The table below lists the distance to the site's neighbours and change in volume per atom of 17 point defects in crystals that contain antimony, all calculated with PBE in VASP.

| crystal | crystal structure | defect | mean distance to neighbours (Å) | change in volume (%) |
|---|---|---|---|---|
| GaSb | I-4m2 | 25% Sn | 3.10 | 5.317 |
| In6Sb5P | P-3m1 | 6.67% Sn | 3.10 | 0.036 |
| AlGaIn2Sb4 | P3m1 | Pb-doped, cell of 32 atoms | 2.96 | 1.080 |
| Ti3Sb | Pm-3n | 12.5% Cd | 2.94 | 0.080 |
| Li3Sb | Fm-3m | 8.33% Pb | 2.94 | 8.906 |
| RuSb2 | Pnnm | 25% Sn | 2.93 | 1.004 |
| InAlSb2 | P3m1 | Sn-doped, −1.2% biaxial strain in the (0001) plane, cell of 36 atoms | 2.90 | 0.926 |
| AlGa5Sb6 | Cm | Mg-doped, cell of 24 atoms | 2.77 | 0.703 |
| NiSb2 | Pnnm | Bi-doped, cell of 24 atoms | 2.75 | 0.843 |
| Ga3SbAs2 | P3m1 | Bi-doped, cell of 36 atoms | 2.71 | 0.677 |
| AlGaSbP | R3m | Mg-doped, cell of 28 atoms | 2.64 | 0.554 |
| Al2Ga2InSb5 | R3m | 20% Ge | 2.58 | -3.976 |
| Nb2BiSbS4 | P-3m1 | Cl-doped, cell of 32 atoms | 2.55 | 0.596 |
| Al4SbAsP2 | R3m | S-doped, cell of 32 atoms | 2.51 | -0.048 |
| AlGa3SbAs3 | P3m1 | Si-doped, cell of 32 atoms | 2.46 | -0.044 |
| KAg2SbS4 | I-42m | Mn-doped, cell of 32 atoms | 2.38 | -0.288 |
| B2SbAs | P-4m2 | 25% Ge | 2.13 | 0.065 |

At one end of the range stands Li3Sb with 8.33% Pb, with a change in volume per atom of 8.906 %, and at the other Al2Ga2InSb5 with 20% Ge, with -3.976 %. On the whole, the change in volume per atom is larger where the distance to the site's neighbours is larger, although the trend is not strict. Not every pair follows this pattern. Although In6Sb5P with 6.67% Sn has a larger distance to the site's neighbours than Bi-doped NiSb2, 3.10 Å versus 2.75 Å, its change in volume per atom of 0.036 % is smaller than that of Bi-doped NiSb2, which is 0.843 %. The crystals Li3Sb with 8.33% Pb and RuSb2 with 25% Sn have nearly the same distance to the site's neighbours, 2.94 Å and 2.93 Å, yet their changes in volume per atom differ clearly, at 8.906 % and 1.004 %.